# Effective electron mass and band gap in crystals of space group P2_1/c from calculations

For 14 crystals of space group P2_1/c, the effective electron mass and band gap were calculated with PBEsol. The calculations were done in VASP. The table shows the results. The mean atomic mass follows from the formula alone. No calculation was needed for it. We should note a known trend. PBEsol usually gives band gaps that are smaller than measured.

```
crystal,electron mass (mₑ),mean atomic mass (u),band gap (eV)
SnO2,0.21,50.24,0.465
RbTlBr4,0.44,101.58,0.946
La2ZrPbO6,0.71,67.22,1.065
LaCuS2,0.47,66.64,1.205
CsInSe3,0.43,96.93,1.321
Ge2O3,0.89,38.65,1.804
Ba2Bi2O5,0.60,85.85,1.904
MgGeN2,0.25,31.24,2.410
BaCaO4,0.82,40.23,2.768
CaMg2WO6,0.96,36.85,2.984
GeO2,0.41,34.88,3.102
LiCO2,2.60,12.74,3.263
LaScAl2O6,0.57,33.38,3.471
Zn3P2O8,0.43,29.70,3.589
```

Most crystals with a higher mean atomic mass show a smaller band gap. This does not have to hold for every pair. The trend does not hold for CsInSe3 and SnO2. CsInSe3 has a mean atomic mass of 96.93 u, while SnO2 has 50.24 u. However, CsInSe3 has a band gap of 1.321 eV, which is larger than the 0.465 eV of SnO2. Ba2Bi2O5 and LaCuS2 are another exception. Ba2Bi2O5 has the higher mean atomic mass, with 85.85 u against 66.64 u. Still, its band gap of 1.904 eV is larger than the 1.205 eV of LaCuS2. The band gap ranges from 0.465 eV for SnO2 to 3.589 eV for Zn3P2O8.